With r2SCAN in GPAW 26.7.0, we calculate the transverse speed of sound, Poisson's ratio and elastic constant C12 of 9 crystals that contain barium and list them below.

| crystal | transverse speed of sound (km/s) | Poisson's ratio | C12 (GPa) |
|---|---|---|---|
| BaB6 (Pm-3m) | 5.67 | 0.147 | 28 |
| BaCd2P2 (P-3m1) | 2.53 | 0.245 | 32 |
| BaLi2Se2 (I4/mmm) | 2.33 | 0.249 | 9 |
| BaCd2As2 (P-3m1) | 2.20 | 0.255 | 29 |
| BaSe (rock salt) | 2.19 | 0.250 | 14 |
| BaCl2 (fluorite) | 1.91 | 0.328 | 21 |
| BaRh2 (cubic Laves) | 1.85 | 0.362 | 85 |
| Ba2Si (antifluorite) | 1.75 | 0.277 | 9 |
| BaPt2 (cubic Laves) | 1.73 | 0.339 | 89 |

The transverse speed of sound and the Poisson's ratio mostly move in opposite directions in this table. The tendency fails for BaCd2As2 against BaSe: the transverse speed of sound of BaCd2As2 is higher (2.20 km/s versus 2.19 km/s), and still its Poisson's ratio is higher (0.255 versus 0.250).